Exercise: density and density of states near the Fermi level for a set of crystals of space group I4/mmm

Consider the following 11 crystals of space group I4/mmm. Their density and density of states near the Fermi level were calculated using the unnamed plane-wave code at the PBEsol level, and the results are given in the table.

```json
[
  {"crystal": "Hf4N3", "density (g/cm³)": 13.781, "DOS within 0.2 eV of the Fermi level (states/eV per atom)": 0.431},
  {"crystal": "W2Ge3", "density (g/cm³)": 12.988, "DOS within 0.2 eV of the Fermi level (states/eV per atom)": 0.511},
  {"crystal": "ThPt2Si2", "density (g/cm³)": 12.798, "DOS within 0.2 eV of the Fermi level (states/eV per atom)": 0.502},
  {"crystal": "AlRu7", "density (g/cm³)": 11.301, "DOS within 0.2 eV of the Fermi level (states/eV per atom)": 1.118},
  {"crystal": "Al3Os2", "density (g/cm³)": 11.252, "DOS within 0.2 eV of the Fermi level (states/eV per atom)": 0.397},
  {"crystal": "Hf2Cr3N5", "density (g/cm³)": 9.730, "DOS within 0.2 eV of the Fermi level (states/eV per atom)": 0.543},
  {"crystal": "Nb4Sn3", "density (g/cm³)": 9.008, "DOS within 0.2 eV of the Fermi level (states/eV per atom)": 0.643},
  {"crystal": "HfTi2N3", "density (g/cm³)": 8.633, "DOS within 0.2 eV of the Fermi level (states/eV per atom)": 0.353},
  {"crystal": "Ti3WC4", "density (g/cm³)": 7.872, "DOS within 0.2 eV of the Fermi level (states/eV per atom)": 0.290},
  {"crystal": "YCo2Ge2", "density (g/cm³)": 7.667, "DOS within 0.2 eV of the Fermi level (states/eV per atom)": 0.627},
  {"crystal": "CeAl4", "density (g/cm³)": 4.151, "DOS within 0.2 eV of the Fermi level (states/eV per atom)": 1.482}
]
```

The highest density in the table belongs to Hf4N3, at 13.781 g/cm³, and the lowest to CeAl4, at 4.151 g/cm³. The density of states near the Fermi level does not follow the density in any obvious way here. AlRu7 and Al3Os2 have almost the same density, 11.301 g/cm³ and 11.252 g/cm³, but clearly different densities of states near the Fermi level: 1.118 states/eV per atom and 0.397 states/eV per atom.